## Crystals with the cubic perovskite structure: lattice parameter a and effective electron mass

Below are 15 crystals with the cubic perovskite structure. The columns give their lattice parameter a and effective electron mass. These values come from r2SCAN calculations in VASP 6.6.1. Mean atomic mass is taken from the formula. It is not part of the computed results.

```
crystal  mean atomic mass (u)   a (Å)  electron mass (mₑ)
BaTiO3                     47  3.9975                0.64
KGeI3                      98  5.9102                0.09
NaZnF3                     29  3.9851                0.48
CsPbCl3                    89  5.6501                0.28
RbGeI3                    108  5.9285                0.08
AlSbO3                     39  3.7186                0.17
CsSnBr3                    98  5.8190                0.13
AgNbO3                     50  3.9606                0.41
TiGeO3                     34  3.8575                0.29
KNbO3                      36  3.9961                0.41
LiZnF3                     26  3.9700                0.53
TlPbI3                    158  6.2846                0.17
CsPbF3                     79  4.8015                0.43
TlGeI3                    132  5.8246                0.06
NaCaBr3                    61  5.6464                0.44
```

Crystals with a higher mean atomic mass mostly have a larger lattice parameter a as well. This is a tendency, not a strict rule. AlSbO3 and NaZnF3 go against this tendency. AlSbO3 has the higher mean atomic mass, 39 u against 29 u. Yet its lattice parameter a is smaller, 3.7186 Å against 3.9851 Å. Compare also AgNbO3 with KNbO3. The mean atomic mass is higher for AgNbO3, at 50 u against 36 u. The lattice parameter a does not follow. For AgNbO3 it is 3.9606 Å, and for KNbO3 it is 3.9961 Å, so it is smaller for AgNbO3. TlPbI3 has the largest lattice parameter a in the table, at 6.2846 Å. AlSbO3 has the smallest, at 3.7186 Å.